## A survey of density of states near the Fermi level, mean nearest-neighbour distance, surface energy and work function in films with (110) faces

Listed below are 12 films with (110) faces together with their density of states near the Fermi level, mean nearest-neighbour distance, surface energy and work function, as calculated with PBE in GPAW.

| crystal | crystal structure | film | DOS within 0.2 eV of the Fermi level (states/eV per atom) | mean nearest-neighbour distance (Å) | surface energy (J/m²) | work function (eV) |
|---|---|---|---|---|---|---|
| YInAg(110) | I4mm | 4.9 Å | 0.7 | 2.989 | 0.7 | 3.59 |
| ScAg(110) | CsCl type | 4.9 Å | 1.3 | 2.813 | 1.1 | 3.58 |
| ScGa(110) | CsCl type | 4.7 Å | 1.0 | 2.920 | 1.2 | 3.60 |
| Al2CoNi(110) | Pmm2 | 6.5 Å | 1.0 | 2.433 | 1.3 | 4.55 |
| VAl(110) | P4/mmm | 7.6 Å | 0.8 | 2.613 | 1.8 | 4.24 |
| HfTiSi4(110) | F222 | 4.3 Å | 0.5 | 2.476 | 1.8 | 3.61 |
| TaAlNiRu(110) | P4mm | 10.7 Å | 0.9 | 2.553 | 1.9 | 4.45 |
| MoB4(110) | Immm | 7.6 Å | 0.3 | 1.826 | 2.0 | 5.01 |
| WSi2(110) | I4/mmm | 9.1 Å | 0.5 | 2.535 | 2.2 | 4.34 |
| NbMn2Al(110) | Heusler | 8.5 Å | 0.9 | 2.564 | 2.3 | 4.58 |
| FeNi(110) | P4/nmm | 5.3 Å | 1.2 | 2.468 | 2.3 | 4.61 |
| WMoSi4(110) | Cmme | 5.9 Å | 0.4 | 2.438 | 2.4 | 4.83 |

As a rule, crystals with a larger work function also tend to have a higher surface energy, though the tendency is not strict. One exception is MoB4(110): its work function of 5.01 eV is larger than that of NbMn2Al(110) (4.58 eV), but its surface energy, 2.0 J/m², is lower than the 2.3 J/m² of NbMn2Al(110). Of the crystals in the table, MoB4(110) has the largest work function, at 5.01 eV, and ScAg(110) the smallest, at 3.58 eV.